This table holds 8 elemental crystals. The Young's modulus, Fermi velocity and elastic constant C12 shown for each were calculated with optB88-vdW in CP2K.

| crystal | Young's modulus (GPa) | mean Fermi velocity (×10⁵ m/s) | C12 (GPa) |
|---|---|---|---|
| Au (fcc) | 52.7 | 13.2 | 139.90 |
| Li (bcc) | 13.8 | 8.7 | 12.96 |
| K (bcc) | 3.1 | 8.2 | 4.47 |
| W (bcc) | 379.7 | 8.1 | 198.64 |
| Mo (bcc) | 301.1 | 7.8 | 163.56 |
| Re (fcc) | 466.8 | 7.1 | 269.36 |
| Ta (bcc) | 176.6 | 5.9 | 158.52 |
| Nb (bcc) | 48.7 | 5.4 | 137.70 |

The highest Young's modulus in the table belongs to Re (466.8 GPa), the lowest to K (3.1 GPa). I can sort the table by Young's modulus or by elastic constant C12 and get the same sequence of crystals either way.